# Computed Debye temperature and lattice parameter a of crystals with the Heusler structure

We consider 11 crystals with the Heusler structure. Their Debye temperature and lattice parameter a were computed in UPET at the PET-MAD-S 1.6 level and are listed below.

<table>
<tr><th>crystal</th><th>elastic Debye temperature (K)</th><th>a (Å)</th></tr>
<tr><td>NbAgRu2</td><td>315.18</td><td>6.2247</td></tr>
<tr><td>Ru2SiGe</td><td>497.16</td><td>5.9235</td></tr>
<tr><td>Al2NiRu</td><td>561.86</td><td>5.8426</td></tr>
<tr><td>LaCdHg2</td><td>148.68</td><td>7.3447</td></tr>
<tr><td>LiIn2Ir</td><td>261.33</td><td>6.4757</td></tr>
<tr><td>AlRu2Mo</td><td>415.04</td><td>6.0974</td></tr>
<tr><td>TiTaMo2</td><td>278.81</td><td>6.4080</td></tr>
<tr><td>LaTlHg2</td><td>101.47</td><td>7.4734</td></tr>
<tr><td>LiIn2Ru</td><td>280.36</td><td>6.4664</td></tr>
<tr><td>PaInRu2</td><td>252.83</td><td>6.6106</td></tr>
<tr><td>LiAlAg2</td><td>314.13</td><td>6.2916</td></tr>
</table>

At the top of the range lies Al2NiRu, with a Debye temperature of 561.86 K. At the bottom lies LaTlHg2, with 101.47 K. An inverse trend is visible. Crystals with a higher Debye temperature mostly show a smaller lattice parameter a. Not every pair follows this. LiIn2Ru has a Debye temperature of 280.36 K, and TiTaMo2 one of 278.81 K. The lattice parameter a of LiIn2Ru is larger, however, at 6.4664 Å compared with 6.4080 Å. Consider the 6 crystals that contain ruthenium. Their mean Debye temperature is 387.07 K. The remaining crystals average 220.88 K.